For 7 tin-doped crystals, the change in volume per atom, distance to the site's neighbours and substitution energy were calculated with PBEsol using VASP, and the results are given below.

| crystal | crystal structure | defect | change in volume (%) | mean distance to neighbours (Å) | substitution energy (eV) |
|---|---|---|---|---|---|
| Al2SiO5 | Pnnm | Sn-doped, cell of 32 atoms | 4.83 | 2.190 | 6.2 |
| Zn2SiO4 | I-42d | Sn-doped, cell of 28 atoms | 4.21 | 1.958 | 4.6 |
| AlCo | CsCl type | Sn-doped, cell of 32 atoms | 2.08 | 2.504 | 1.8 |
| InF3 | R-3c | Sn-doped, cell of 32 atoms | 1.86 | 2.074 | 1.0 |
| SrLiTiH6 | F-43m | Sn-doped, cell of 36 atoms | 0.02 | 1.857 | 0.5 |
| RuBiO3 | R3c | Sn-doped, cell of 30 atoms | −1.30 | 2.289 | −0.4 |
| Li3Al2 | R-3m | Sn-doped, +1% biaxial strain in the (0001) plane, cell of 35 atoms | 0.43 | 2.990 | −0.6 |

At the upper end of the range of substitution energy lies Sn-doped Al2SiO5 with 6.2 eV. At the lower end lies Sn-doped Li3Al2 with −0.6 eV. The substitution energy and the change in volume per atom largely increase together: the larger the change in volume per atom, the higher the substitution energy in most cases. An exception to this tendency is Sn-doped Li3Al2: its change in volume per atom is larger than that of Sn-doped SrLiTiH6 (0.43 % against 0.02 %), yet its substitution energy is lower (−0.6 eV against 0.5 eV). Of the crystals listed, 3 contain oxygen. Their mean substitution energy is 3.5 eV, against 0.7 eV for the remaining entries. All defects are treated as neutral. Their energies refer to atoms exchanged with the pure elements.